Calculated with revTPSS in VASP 6.6.1, the formation energy and band gap of 6 crystals that contain lutetium are collected in the table below.

| crystal | structure | formation energy (eV/atom) | band gap (eV) |
|---|---|---|---|
| LuYO3 | P3m1 | -3.621 | 4.3 |
| LaLuO3 | P3m1 | -3.491 | 4.2 |
| LaLuAl2O6 | Imm2 | -3.373 | 4.4 |
| Lu4Sb3P | Pm-3m | -1.142 | 0.0 |
| LaLuAl2O6 | P-3m1 | -3.170 | 3.3 |
| Lu4Bi3P | Pm-3m | -0.878 | 0.0 |

Crystals with a higher formation energy mostly have a smaller band gap. An exception is LaLuAl2O6 (Imm2) against LuYO3: LaLuAl2O6 (Imm2) has the higher formation energy of the two (-3.373 eV/atom against -3.621 eV/atom), yet its band gap of 4.4 eV is larger than that of LuYO3 (4.3 eV). On average, the band gap is 4.0 eV for the 3 crystals that contain lanthanum and 1.4 eV for the rest.